We calculated the band gaps of 12 crystals of space group P4/mmm with PBEsol. The calculations were run in FLEUR, and the results are collected in the table below. Before these calculations, the structures had been relaxed with another method, HSE06. The mean atomic mass is not a result of the calculations. It follows directly from the chemical formula.

| crystal | band gap (eV) | mean atomic mass (u) |
|---|---|---|
| Ca6SiGeO2 | 0.000 | 37.3 |
| ScAlN2 | 0.611 | 25.0 |
| SrCaGe2O6 | 0.618 | 36.9 |
| MgScNO | 0.794 | 24.8 |
| YMgNO | 0.987 | 35.8 |
| KMg4As2P | 1.139 | 39.6 |
| Sr2TaAlO6 | 1.184 | 47.9 |
| BaCaSn2O6 | 1.279 | 51.1 |
| KNaNb2O6 | 1.585 | 34.4 |
| CaSn2PbO6 | 1.613 | 58.1 |
| LaLuAl2O6 | 3.176 | 46.4 |
| CaPbF4 | 4.360 | 53.9 |

The band gap and the mean atomic mass tend to go together here. Where the band gap is larger, the mean atomic mass is mostly higher as well. MgScNO and Ca6SiGeO2 show an exception. The band gap is larger for MgScNO (0.794 eV, against 0.000 eV for Ca6SiGeO2), yet the mean atomic mass of MgScNO is lower: 24.8 u against 37.3 u. Of the crystals listed, CaPbF4 has the largest band gap, at 4.360 eV, and Ca6SiGeO2 has the smallest band gap, at 0.000 eV.